## The density of states near the Fermi level and defect formation energy of point defects in crystals that contain niobium

The table below lists the density of states near the Fermi level and defect formation energy of 11 point defects in crystals that contain niobium. All values were calculated with PBE+D3(BJ) using GPAW 26.7.0.

| crystal | crystal structure | defect | DOS within 0.4 eV of the Fermi level (states/eV per atom) | defect formation energy (eV) |
|---|---|---|---|---|
| NbPBr | P-6m2 | Nb vacancy (next to 6 Br), −0.75% biaxial strain in the (0001) plane, cell of 23 atoms | 0.61 | 0.7 |
| NbW2MoSe8 | Pmm2 | O interstitial, cell of 25 atoms | 0.09 | −0.3 |
| NbW3SeS7 | Pm | S vacancy (site 7 of 7), cell of 23 atoms | 0.21 | 3.2 |
| TaNbSeS3 | P3m1 | Nb vacancy, cell of 23 atoms | 0.61 | 5.9 |
| NbS2 | CdI2 type | Nb vacancy, +1% biaxial strain in the (0001) plane, cell of 26 atoms | 0.39 | 4.3 |
| NbW3S8 | Pmm2 | S vacancy (site 2 of 4), cell of 23 atoms | 0.20 | 3.1 |
| NbMoS4 | P-6m2 | Mo vacancy, +3% biaxial strain in the (0001) plane, cell of 23 atoms | 0.55 | 5.8 |
| NbMoSe4 | P-6m2 | Nb vacancy, cell of 23 atoms | 0.29 | 4.3 |
| NbW3Se4S4 | P3m1 | Se vacancy (site 3 of 4), cell of 35 atoms | 0.22 | 3.2 |
| NbWMo2S8 | P3m1 | W-on-Mo antisite (site 1 of 2), cell of 36 atoms | 0.19 | 0.1 |
| NbWSe2S2 | P3m1 | S vacancy (next to 3 W), cell of 23 atoms | 0.43 | 3.9 |

A mean density of states near the Fermi level of 0.22 states/eV per atom is obtained for the 6 crystals that contain tungsten, as compared with 0.49 states/eV per atom for the others. The defect formation energy and the density of states near the Fermi level are broadly related in the same sense, a higher defect formation energy usually going with a higher density of states near the Fermi level. The tendency does not hold for the Nb vacancy in NbMoSe4 and the Nb vacancy in NbPBr. Here the Nb vacancy in NbMoSe4 has the higher defect formation energy (4.3 eV, against 0.7 eV for the Nb vacancy in NbPBr), but its density of states near the Fermi level, 0.29 states/eV per atom, is lower than the 0.61 states/eV per atom found for the Nb vacancy in NbPBr.

In each case the defect is neutral, and the energy is calculated for atoms exchanged with the pure elements.